# Calculated band gap, ionisation energy and electron affinity for films that contain sulfur

This page collects the band gap, ionisation energy and electron affinity of 6 films that contain sulfur, as calculated with TASK in VASP 6.6.1. Before these calculations, all structures had been relaxed using PBEsol.

| crystal | crystal structure | film | band gap (eV) | ionisation energy (eV) | electron affinity (eV) |
|---|---|---|---|---|---|
| Sn2PbS3(11-20) | P-3m1 | 8.2 Å | 1.70 | 4.447 | 2.748 |
| Ga10Hg5Se6S4(010) | – | 9 Å, S at the surface | 1.72 | 5.346 | 3.623 |
| Zn7Al7Sb2P5S7(11-20) | – | 13 Å, Sb at the surface | 2.33 | 5.775 | 3.447 |
| Zn7Al7P5S7N2(11-20) | – | 13 Å, N at the surface | 2.99 | 5.460 | 2.469 |
| Zn7Al7As2P5S7(11-20) | – | 13 Å, As at the surface | 2.67 | 6.141 | 3.474 |
| ZnAlPS(11-20) | – | 13 Å, P at the surface | 2.69 | 6.198 | 3.509 |

Broadly speaking, crystals whose band gap is larger mostly have a higher ionisation energy too. This does not hold for Zn7Al7P5S7N2(11-20) and Zn7Al7As2P5S7(11-20). The band gap of Zn7Al7P5S7N2(11-20) is larger (2.99 eV against 2.67 eV), but its ionisation energy of 5.460 eV is lower than the 6.141 eV of Zn7Al7As2P5S7(11-20).